**Results for crystals of space group R3m: volume per atom and density**

Below are the volume per atom and density of 9 crystals of space group R3m. They were calculated, not measured. The method was PET-OMAD-S, and the program was UPET. Unlike the other columns, the mean atomic mass is fixed by the formula.

| crystal | mean atomic mass (u) | volume per atom (Å³) | density (g/cm³) |
|---|---|---|---|
| Al5In2Sb2As5 | 70.2 | 25.871 | 4.505 |
| HfTi3WC5 | 56.6 | 10.394 | 9.042 |
| ZrSiC2 | 35.8 | 13.217 | 4.502 |
| Si7Ge3 | 41.4 | 20.769 | 3.314 |
| Li2ZnCdP2 | 42.3 | 16.785 | 4.182 |
| TaSiGeC | 73.4 | 16.551 | 7.366 |
| Si4C | 24.9 | 15.709 | 2.629 |
| Ga5SbAsP3 | 63.8 | 22.128 | 4.789 |
| SrCaPt3O8 | 64.7 | 13.577 | 7.912 |

The density ranges from 2.629 g/cm³ for Si4C to 9.042 g/cm³ for HfTi3WC5. Where the density is higher, the mean atomic mass is mostly higher too. Compare HfTi3WC5 with Al5In2Sb2As5. HfTi3WC5 has the higher density of the two, 9.042 g/cm³ against 4.505 g/cm³. Its mean atomic mass is still lower, 56.6 u against 70.2 u. This pair is an exception. Al5In2Sb2As5 is less dense than HfTi3WC5, although its atoms are heavier. The reason is the space per atom. Each atom of Al5In2Sb2As5 occupies 25.871 Å³. In HfTi3WC5 the value is 10.394 Å³. Al5In2Sb2As5 and ZrSiC2 have nearly the same density, 4.505 g/cm³ and 4.502 g/cm³. Their mean atomic masses differ clearly, 70.2 u against 35.8 u.